## Results for crystals of three elements: bulk moduli

Calculated bulk moduli (method r2SCAN+D4, code unnamed) are tabulated for 7 crystals of three elements. The mean atomic mass follows directly from the composition and is not a calculated quantity.

```json
[
  {"crystal": "ZnAl2O4", "structure": "spinel", "bulk modulus (GPa)": 216, "mean atomic mass (u)": 26.19},
  {"crystal": "Ti4AlN3", "structure": "P6_3/mmc", "bulk modulus (GPa)": 215, "mean atomic mass (u)": 32.56},
  {"crystal": "CdAl2O4", "structure": "spinel", "bulk modulus (GPa)": 199, "mean atomic mass (u)": 32.91},
  {"crystal": "GaAsO4", "structure": "P3_121", "bulk modulus (GPa)": 38, "mean atomic mass (u)": 34.77},
  {"crystal": "HgCr2O4", "structure": "spinel", "bulk modulus (GPa)": 185, "mean atomic mass (u)": 52.65},
  {"crystal": "CuInS2", "structure": "chalcopyrite", "bulk modulus (GPa)": 76, "mean atomic mass (u)": 60.62},
  {"crystal": "TlMnCl3", "structure": "cubic perovskite", "bulk modulus (GPa)": 42, "mean atomic mass (u)": 73.13}
]
```

Of all entries, the bulk modulus is highest for ZnAl2O4, at 216 GPa, and lowest for GaAsO4, at 38 GPa. Where the bulk modulus is higher, the mean atomic mass is usually lower. CuInS2 and GaAsO4 do not follow this: CuInS2 has the higher bulk modulus (76 GPa against 38 GPa), but its mean atomic mass is higher (60.62 u against 34.77 u). Crystals that contain aluminium, 3 in total, average 210 GPa in bulk modulus. The remaining crystals average 85 GPa.